The table below lists the defect formation energy and density of states near the Fermi level of 14 point defects in crystals that contain tungsten, which I calculated with PBE in Quantum ESPRESSO 7.5.

| crystal | crystal structure | defect | defect formation energy (eV) | DOS within 0.4 eV of the Fermi level (states/eV per atom) |
|---|---|---|---|---|
| TiWPC | P-6m2 | P vacancy (next to 6 Ti), cell of 31 atoms | 2.47 | 0.46 |
| Ta7W | Im-3m | Ta-on-W antisite, cell of 32 atoms | 0.00 | 1.21 |
| Ti3WSi4 | Pmm2 | Si-on-W antisite, cell of 32 atoms | 0.67 | 0.53 |
| WSiGe2O8 | Immm | W-on-Ge antisite, cell of 24 atoms | −0.16 | 0.29 |
| W2B | I4/mcm | O interstitial, −2% biaxial strain in the (001) plane, cell of 25 atoms | 1.78 | 0.51 |
| ZrHfW4 | F-43m | Zr-on-Hf antisite, cell of 24 atoms | 0.07 | 0.48 |
| Ru3WO8 | P2/m | C interstitial, cell of 25 atoms | 3.38 | 0.49 |
| RuWN2 | P3m1 | N vacancy (next to 1 Ru and 3 W), cell of 35 atoms | 0.82 | 0.63 |
| TaWCN | Pmm2 | N-on-C antisite, cell of 32 atoms | −0.68 | 0.09 |
| TaWN2 | Imm2 | N vacancy, cell of 31 atoms | 1.54 | 0.31 |
| TaW2N3 | P-62c | W vacancy (site 1 of 2), cell of 35 atoms | −2.61 | 0.34 |
| WMoAsP3 | Cm | W vacancy, cell of 35 atoms | 1.86 | 0.35 |
| WTe2 | – | W vacancy, sheet, cell of 35 atoms | 1.99 | 0.32 |
| WMoSi3Ge | P4mm | Mo vacancy, cell of 23 atoms | 3.27 | 0.22 |

In this set, knowing the density of states near the Fermi level of a crystal tells me little about its defect formation energy. The defects are neutral, and their energies are for atoms exchanged with the pure elements.